This entry records calculated elastic constant C11 and estimated Vickers hardness for 10 crystals of two elements. All values were obtained with LDA as implemented in CP2K.

```
crystal,C11 (GPa),estimated Vickers hardness (GPa)
Sn5C3 (P-43m),152,7.94
SiGe (R-3m),176,9.30
SiGe (P3m1),175,9.38
SiC7 (P-43m),766,55.24
Ge3C (P3m1),169,9.21
SiGe9 (R3m),159,8.63
Si3Ge (R-3m),184,9.56
Si3C (R-3m),265,7.85
GeC (P3m1),448,25.63
Si3N4 (Fd-3m),552,40.49
```

- SiC7 shows the highest estimated Vickers hardness, 55.24 GPa, whereas Si3C shows the lowest, 7.85 GPa.
- On the whole, the estimated Vickers hardness is higher where the elastic constant C11 is higher, though the tendency is not strict.
- Si3C and SiGe (P3m1) run against this tendency. Si3C has the higher elastic constant C11 of the two (265 GPa against 175 GPa), yet its estimated Vickers hardness is lower (7.85 GPa against 9.38 GPa).
- Averaged over the 6 crystals that contain germanium, the estimated Vickers hardness is 11.95 GPa. For the others the average is 27.88 GPa.